Calculations with r2SCAN in the unnamed plane-wave code supply the degree of spin polarisation near the Fermi level, density of states near the Fermi level and maximum atomic spin moment of 8 crystals that contain cobalt, which the following table sets side by side. All calculations start from crystal structures that PBE has already relaxed.

| crystal | structure | degree of spin polarisation (%) | DOS within 0.2 eV of the Fermi level (states/eV per atom) | max. spin moment of an atom (μB) |
|---|---|---|---|---|
| FeCo3B2 | Fmm2 | 48.32 | 0.402 | 2.6 |
| Co3Cu3Sn2 | R-3m | 41.55 | 0.490 | 1.8 |
| TiAl2CoPt2 | Amm2 | 26.63 | 0.506 | 1.2 |
| Co3W | P6_3/mmc | 19.31 | 0.598 | 0.8 |
| Co3Ag3Sn2 | R-3m | 50.64 | 0.620 | 1.9 |
| Co2CuAg | P4mm | 58.03 | 0.681 | 2.0 |
| Co3Ni2Cu2 | I4mm | 64.28 | 0.799 | 2.0 |
| Fe2Co3Pt3 | R3m | 59.31 | 0.801 | 3.1 |

Co3Ni2Cu2 has the highest degree of spin polarisation near the Fermi level in the table, 64.28 %, while Co3W has the lowest, 19.31 %. Crystals with a larger maximum atomic spin moment mostly have a higher degree of spin polarisation near the Fermi level as well. Compare FeCo3B2 with Co2CuAg. The maximum atomic spin moment is larger for FeCo3B2, 2.6 μB against 2.0 μB, and still the degree of spin polarisation near the Fermi level of FeCo3B2 is lower: 48.32 % against 58.03 %. Split the table in two: 3 crystals contain copper and average a degree of spin polarisation near the Fermi level of 54.62 %, and the remaining ones average 40.84 %.